## Crystals of three elements and their density and mean nearest-neighbour distance

Below you'll find the density and mean nearest-neighbour distance of 18 crystals of three elements. Everything was calculated in the unnamed code at the r2SCAN+D3(BJ) level. The mean atomic mass follows directly from the chemical formula, so no calculation was needed for it.

| crystal | structure | mean atomic mass (u) | density (g/cm³) | mean nearest-neighbour distance (Å) |
|---|---|---|---|---|
| Y3AlN4 | Pm | 44 | 4.683 | 2.082 |
| GeSbTe3 | R-3 | 115 | 5.860 | 2.656 |
| HSeC2 | C2/c | 26 | 2.849 | 1.360 |
| In2TeSe | Cm | 109 | 5.495 | 2.699 |
| GaIn4N5 | R-3m | 60 | 8.402 | 2.266 |
| Cu2WS4 | P-42m | 63 | 4.870 | 2.251 |
| AlB2N3 | R32 | 15 | 2.376 | 1.523 |
| In3B5N8 | P3m1 | 32 | 4.666 | 1.798 |
| BiSb5Te9 | Cm | 131 | 6.569 | 3.029 |
| Ti4Te3Se5 | Pm | 81 | 5.487 | 2.615 |
| Sb4Te3S3 | C2/m | 97 | 5.495 | 2.755 |
| HfTeSe | C2/m | 128 | 7.535 | 2.736 |
| BiTeBr | P6_3mc | 139 | 6.539 | 3.048 |
| GeBiTe3 | P-31m | 133 | 6.464 | 2.669 |
| Al2Si4O11 | P-1 | 20 | 2.613 | 1.628 |
| La4Ti3O12 | R-3 | 47 | 6.389 | 2.016 |
| Sc4Ti3O12 | R-3 | 27 | 4.276 | 1.981 |
| GaInO2 | P6_3/mmc | 54 | 7.186 | 2.057 |

- The range of density runs from 2.376 g/cm³ for AlB2N3 up to 8.402 g/cm³ for GaIn4N5.
- In most cases, a crystal with a higher mean atomic mass also has a higher density.
- It doesn't hold for GeSbTe3 compared with GaIn4N5. Its mean atomic mass is higher (115 u against 60 u), yet its density, at 5.860 g/cm³, is lower than that of GaIn4N5, at 8.402 g/cm³.
- Even though the atoms of GeSbTe3 are heavier, it is the less dense of the two, because they take up more room: 32.7 Å³ per atom against 11.8 Å³ for GaIn4N5.